Below are the band gap and maximum atomic spin moment of 10 crystals that contain oxygen. They were calculated with CP2K 2026.2, using LDA. The geometries had been relaxed with a different method, PBE, prior to these calculations. The mean atomic mass required no calculation. It was determined from the formula of each crystal.

\begin{tabular}{lrrrr}
\hline
crystal & structure & mean atomic mass (u) & band gap (eV) & max. spin moment of an atom (μB) \\
\hline
BiFeO3 & R3c & 62.56 & 1.1 & 3.86 \\
AlFeBi2O6 & R3 & 59.68 & 1.0 & 4.09 \\
LaCrO3 & P6\_3/mmc & 47.78 & 0.0 & 3.10 \\
Cu2SnO4 & spinel & 44.26 & 0.0 & 0.00 \\
Zn2NiO3 & P-3m1 & 39.57 & 0.3 & 1.48 \\
GeNi2O4 & spinel & 36.29 & 0.4 & 1.53 \\
AlNi2SbO6 & R3 & 36.21 & 0.6 & 1.41 \\
Cu2SiO4 & I4\_1/amd & 31.31 & 0.0 & 0.00 \\
VO2 & P4\_2/mnm & 27.65 & 0.0 & 1.11 \\
VO2 & I4/m & 27.65 & 0.0 & 1.12 \\
\hline
\end{tabular}

Crystals with a larger maximum atomic spin moment mostly had a larger band gap as well. One exception was LaCrO3: its maximum atomic spin moment was larger than that of AlNi2SbO6 (3.10 μB against 1.41 μB), yet its band gap was smaller (0.0 eV against 0.6 eV).